Films with (11-20) faces, calculated surface energy and mean nearest-neighbour distance

17 films with (11-20) faces. Columns: surface energy and mean nearest-neighbour distance. Values calculated with SevenNet-l3i5+D3(BJ), run in SevenNet 0.13.0.

| crystal | crystal structure | film | surface energy (J/m²) | mean nearest-neighbour distance (Å) |
|---|---|---|---|---|
| Ba2PCl(11-20) | R-3m | 9.2 Å | 0.628 | 3.08 |
| BeCdHgTe3(11-20) | P3m1 | 4.5 Å | 0.269 | 2.58 |
| MgCdSeS(11-20) | R3m | 8.4 Å | 0.609 | 2.46 |
| MgZnSe2(11-20) | R3m | 6.1 Å | 0.656 | 2.44 |
| GdY2N3(11-20) | P-3m1 | 5.2 Å | 2.595 | 2.35 |
| GaInS3(11-20) | R3c | 12.7 Å | 0.303 | 2.31 |
| LaYO3(11-20) | P3m1 | 7.6 Å | 1.284 | 2.23 |
| RbSbF6(11-20) | R-3 | 7.7 Å | 0.187 | 2.03 |
| ScZnInO4(11-20) | R3m | 6.9 Å | 1.236 | 1.99 |
| AlCuNCl(11-20) | P3m1 | 8.1 Å | 1.098 | 1.97 |
| InGaZnO4(11-20) | R3m | 8.3 Å | 1.257 | 1.96 |
| YAlO3(11-20) | R-3c | 10.5 Å | 1.654 | 1.94 |
| CuScO2(11-20) | P6_3/mmc | 8.0 Å | 1.329 | 1.89 |
| AlGa2N3(11-20) | P3m1 | 7.9 Å | 2.281 | 1.88 |
| ZnGeN2(11-20) | R3m | 8.1 Å | 1.542 | 1.86 |
| MgSiO3(11-20) | R3c | 7.3 Å | 1.473 | 1.73 |
| WN2(11-20) | P-6m2 | 5.8 Å | 2.880 | 1.58 |

Crystals with a larger mean nearest-neighbour distance mostly have a lower surface energy. GdY2N3(11-20) vs InGaZnO4(11-20): the mean nearest-neighbour distance of GdY2N3(11-20) is larger (2.35 Å vs 1.96 Å), its surface energy higher (2.595 J/m² vs 1.257 J/m²). Contrary to the trend.

One more deviation concerns Ba2PCl(11-20) and RbSbF6(11-20). Of the two, Ba2PCl(11-20) has the larger mean nearest-neighbour distance, 3.08 Å to 2.03 Å. Its surface energy (0.628 J/m²) is nevertheless higher than that of RbSbF6(11-20) (0.187 J/m²). GdY2N3(11-20) and GaInS3(11-20) match closely in mean nearest-neighbour distance (2.35 Å vs 2.31 Å) while differing in surface energy (2.595 J/m² vs 0.303 J/m²). Ba2PCl(11-20) has the largest mean nearest-neighbour distance in the table, 3.08 Å. WN2(11-20) has the smallest, 1.58 Å.